### Calculated bulk moduli of crystals of two elements

The table gives the bulk moduli calculated for 8 crystals of two elements. The calculations were performed with the unnamed plane-wave code at the PBE0+D3(BJ) level. Unlike the other columns, the mean atomic mass is determined by the composition alone and was not calculated.

```
crystal,structure,bulk modulus (GPa),mean atomic mass (u)
TlI,CsCl type,21,165.6
PdIn,CsCl type,152,110.6
CoAl,CsCl type,223,43.0
ZrO2,fluorite,273,41.1
NiAl,CsCl type,191,42.8
Be2C,antifluorite,225,10.0
PtAl2,fluorite,152,83.0
AuAl2,fluorite,129,83.6
```

The lowest bulk modulus is obtained for TlI, with 21 GPa, and the highest for ZrO2, with 273 GPa. In most cases, the mean atomic mass is lower where the bulk modulus is higher. This tendency does not hold for PdIn and AuAl2. Although PdIn has the higher bulk modulus of the two (152 GPa against 129 GPa), its mean atomic mass, 110.6 u, is higher than that of AuAl2, 83.6 u.